This table holds maximum atomic spin moment and maximum gap near the Fermi level for 10 point defects in crystals that contain tellurium. The values come from PBE0 calculations run in VASP. These calculations start from structures that had already been relaxed with PBE.

```
crystal     crystal structure                                      defect  max. spin moment of an atom (μB)  max. gap near the Fermi level (eV)
Cd4TeSe2S                  Pm  Cd vacancy (site 3 of 4), cell of 31 atoms                             0.001                                 1.3
CdTe                 wurtzite                  In-doped, cell of 36 atoms                             0.121                                 1.0
Y2MgTe4                 P-6m2          Y-on-Mg antisite, cell of 28 atoms                             0.210                                 1.4
HgCdTe2                   R3m                Cd vacancy, cell of 27 atoms                             0.250                                 0.3
MgTe                 wurtzite                Mg vacancy, cell of 35 atoms                             0.298                                 2.5
AlGaAg2Te4                I-4                  Co-doped, cell of 32 atoms                             2.263                                 0.9
RbFeTe2                  C2/c                Te vacancy, cell of 31 atoms                             3.559                                 2.5
Hg2TeSe                  P3m1                  Mn-doped, cell of 36 atoms                             4.371                                 1.1
MnZn2Te3                 Imm2                  Cl-doped, cell of 36 atoms                             4.492                                 2.1
Mn2Cd3Te5                 R3m                  Bi-doped, cell of 30 atoms                             4.528                                 0.6
```

Sorting the crystals by maximum atomic spin moment leaves the maximum gaps near the Fermi level without a clear trend. Compare Cl-doped MnZn2Te3 and Bi-doped Mn2Cd3Te5. Their maximum atomic spin moments are nearly equal (4.492 μB against 4.528 μB), yet the maximum gap near the Fermi level of Cl-doped MnZn2Te3 is 2.1 eV and that of Bi-doped Mn2Cd3Te5 is 0.6 eV.